The densities of states near the Fermi level of 9 crystals that contain germanium were calculated with r2SCAN in GPAW, and the results are collected in the following table. The mean atomic mass is not a result of the calculations but follows directly from the chemical formula.

```
crystal            mean atomic mass (u)  DOS within 0.2 eV of the Fermi level (states/eV per atom)
Zn3Ni3Ge2 (Pmm2)                   64.7                                                       0.37
Ta3GeSn2 (P3m1)                   142.1                                                       0.64
NaAlGe (P4/nmm)                    40.9                                                       0.10
NaLiAu2Ge2 (Imm2)                  94.9                                                       0.25
Pt4SiGe (P-6m2)                   146.8                                                       0.39
Si4GeC3 (Pmm2)                     27.6                                                       0.09
TiTaSiGe (Pmmn)                    82.4                                                       0.42
SiGe (I-4m2)                       50.4                                                       0.34
PdIrGe2 (Pmc2_1)                  111.0                                                       0.17
```

Density of states near the Fermi level and mean atomic mass are positively correlated in this set: crystals whose density of states near the Fermi level is higher mostly have a higher mean atomic mass. This does not apply to every pair. Zn3Ni3Ge2 has a higher density of states near the Fermi level than PdIrGe2 (0.37 states/eV per atom and 0.17 states/eV per atom) and nevertheless a lower mean atomic mass (64.7 u and 111.0 u). The density of states near the Fermi level ranges from 0.09 states/eV per atom for Si4GeC3 to 0.64 states/eV per atom for Ta3GeSn2.